The following table contains effective hole mass and minimum direct gap for 12 crystals of three elements. The values were calculated with GPAW at the MS2 level. The geometries used here had been relaxed with PBE.

```
crystal,structure,hole mass (mₑ),minimum direct gap (eV)
Y2MgS4,P-6m2,2.10,2.273
Y2MgTe4,P-6m2,0.78,1.339
In2Ge2O7,Fd-3m,1.77,1.355
B2PN,R3m,0.33,1.847
YAlN2,R3m,2.47,2.542
Ga2Ge2O7,Fd-3m,1.53,0.899
Al4As3P,Amm2,0.30,1.803
TiGeO3,Amm2,0.75,2.602
Si3SnO8,Immm,1.41,3.773
Na3ICl2,P-3m1,0.83,3.590
GaIn3S6,R3,0.71,0.838
TiSiO4,Cmmm,1.83,1.482
```

The largest effective hole mass in the table is found for YAlN2 (2.47 mₑ), the smallest for Al4As3P (0.30 mₑ). The effective hole mass and the minimum direct gap do not appear to be related in any clear way here. A mean effective hole mass of 1.78 mₑ is found for the 3 crystals that contain yttrium, compared with 1.05 mₑ for the remainder.